This table covers 11 crystals of space group Imm2. Their minimum direct gap and formation energy come from PBEsol calculations run in SIESTA.

| crystal | minimum direct gap (eV) | formation energy (eV/atom) |
|---|---|---|
| BaSrZr2O6 | 3.48 | -3.521 |
| LaAl2BiO6 | 2.86 | -2.827 |
| LuGaO3 | 3.08 | -2.721 |
| Mg2Zn3O5 | 1.67 | -2.002 |
| MgZn3O4 | 1.62 | -1.843 |
| AlGaCu2O4 | 1.45 | -1.805 |
| MgCd2O3 | 0.50 | -1.607 |
| GaInCu2O4 | 0.51 | -1.292 |
| Mg2CdSe2S | 2.04 | -1.059 |
| Pb4TeSe3 | 0.95 | -0.382 |
| Al3SbAs2 | 1.06 | -0.329 |

The highest formation energy in the table belongs to Al3SbAs2, at -0.329 eV/atom, and the lowest to BaSrZr2O6, at -3.521 eV/atom. Where the minimum direct gap is larger, the formation energy is usually lower. The tendency fails for Mg2CdSe2S and AlGaCu2O4. Although Mg2CdSe2S has the larger minimum direct gap, 2.04 eV against 1.45 eV, its formation energy of -1.059 eV/atom is higher than the -1.805 eV/atom of AlGaCu2O4.